### Computed mean nearest-neighbour distance and electron affinity across films with (100) faces

The table below lists the mean nearest-neighbour distance and electron affinity of 9 films with (100) faces, calculated with PBEsol in VASP.

| crystal | crystal structure | film | mean nearest-neighbour distance (Å) | electron affinity (eV) |
|---|---|---|---|---|
| LiCoPO4(100) | I-4 | 11.9 Å | 1.65 | 5.3 |
| SiGeO4(100) | Cmmm | 12.1 Å | 1.77 | 5.3 |
| RuPbO4(100) | P-42_1m | 4.7 Å | 1.88 | 5.2 |
| GaInO3(100) | C2/m | 12.7 Å | 1.91 | 4.9 |
| ZrTiO4(100) | Pmma | 5.8 Å | 1.92 | 4.3 |
| ZrO2(100) | P4_2/nmc | 10.8 Å | 2.03 | 2.4 |
| YSc4N5(100) | I4/m | 7.2 Å | 2.10 | 2.9 |
| CuAgS(100) | Cmcm | 3.9 Å | 2.22 | 3.0 |
| Al4InSb4P(100) | I-4 | 14.4 Å | 2.57 | 4.4 |

Of all entries, Al4InSb4P(100) has the largest mean nearest-neighbour distance at 2.57 Å, while LiCoPO4(100) has the smallest at 1.65 Å. Where electron affinity is larger, mean nearest-neighbour distance is usually smaller. Compare Al4InSb4P(100) with ZrO2(100). The electron affinity of Al4InSb4P(100) is larger (4.4 eV against 2.4 eV), yet its mean nearest-neighbour distance (2.57 Å) is larger than that of ZrO2(100) (2.03 Å).